Crystals of space group P6_3mc: minimum optical phonon frequency and band gap

The table lists minimum optical phonon frequency and band gap for 7 crystals of space group P6_3mc, calculated with r2SCAN+D3(BJ)-ATM in the unnamed plane-wave code.

| crystal | min. optical phonon at Γ (cm⁻¹) | band gap (eV) |
|---|---|---|
| WTeSe | 21 | 1.0 |
| InS | 13 | 1.3 |
| CaInAsO | 51 | 1.3 |
| AlS | 16 | 1.8 |
| CaGaAsO | 60 | 2.1 |
| CaAlAsO | 80 | 2.5 |
| MgS | 65 | 4.2 |

On the whole, band gap and minimum optical phonon frequency rise together in this table: where the band gap is larger, the minimum optical phonon frequency is mostly higher too. The tendency does not hold for InS and WTeSe. Although the band gap of InS is larger (1.3 eV compared with 1.0 eV), its minimum optical phonon frequency of 13 cm⁻¹ is lower than the 21 cm⁻¹ of WTeSe. Among these crystals, CaAlAsO has the highest minimum optical phonon frequency, 80 cm⁻¹, and InS has the lowest, 13 cm⁻¹.